### Table of density of states near the Fermi level and work function for films that contain nitrogen

This table lists the density of states near the Fermi level and work function of 10 films that contain nitrogen, as calculated with optB88-vdW in SIESTA. Before these calculations, all structures were relaxed with PBEsol.

```
crystal          crystal structure                    film  DOS within 0.2 eV of the Fermi level (states/eV per atom)  work function (eV)
Zr2HfTiN2(010)                Amm2                   3.8 Å                                                       0.90               3.049
Ti2V2CN(100)                  C2/m                   6.8 Å                                                       0.87               3.050
Zr2HfTi3N6(100)               C2/m                   4.7 Å                                                       0.67               3.147
HfNbN2(001)                   Pmmn                   5.3 Å                                                       0.63               3.188
Ta2NbN3(10-10)               P-62m                   9.0 Å                                                       0.50               4.659
Hf3PCN(001)                      –  14 Å, P at the surface                                                       0.50               4.594
Ti3CrN4(010)                  C2/m                   7.4 Å                                                       0.48               3.499
TaN(10-10)                   P-62m                  10.5 Å                                                       0.45               3.643
Hf3BCN(001)                      –  14 Å, B at the surface                                                       0.32               4.611
Hf3C2N(001)                      –  14 Å, C at the surface                                                       0.16               3.199
```

In most cases, the crystals whose work function is larger have a lower density of states near the Fermi level. Ta2NbN3(10-10) and Hf3C2N(001) go against this tendency. The work function of Ta2NbN3(10-10) is larger (4.659 eV against 3.199 eV), but its density of states near the Fermi level is higher (0.50 states/eV per atom against 0.16 states/eV per atom).